# Computed band gaps: crystals of space group Pm that contain arsenic

The table lists the band gaps of 8 crystals of space group Pm that contain arsenic, as calculated with LDA in GPAW. The calculations were done on structures that had previously been relaxed with PBE. The mean atomic mass is not a calculated result but follows from the formula.

| crystal | mean atomic mass (u) | band gap (eV) |
|---|---|---|
| AlIn3As3P | 78.4 | 0.0 |
| Ga2B2Sb2AsP | 63.8 | 0.0 |
| Ga4Sb2AsP | 78.5 | 0.0 |
| In4Sb2AsP | 101.1 | 0.0 |
| B4Sb2AsP | 49.1 | 0.6 |
| Al4Sb2AsP | 57.2 | 0.7 |
| GaAl3As4 | 56.3 | 0.9 |
| Al5GaAs2P4 | 39.9 | 1.4 |

A tendency can be seen for the mean atomic mass to be lower in crystals whose band gap is larger. This does not hold for every pair. Al4Sb2AsP has a larger band gap than B4Sb2AsP (0.7 eV against 0.6 eV), but a higher mean atomic mass (57.2 u against 49.1 u).

With LDA, calculated band gaps usually come out below the measured ones.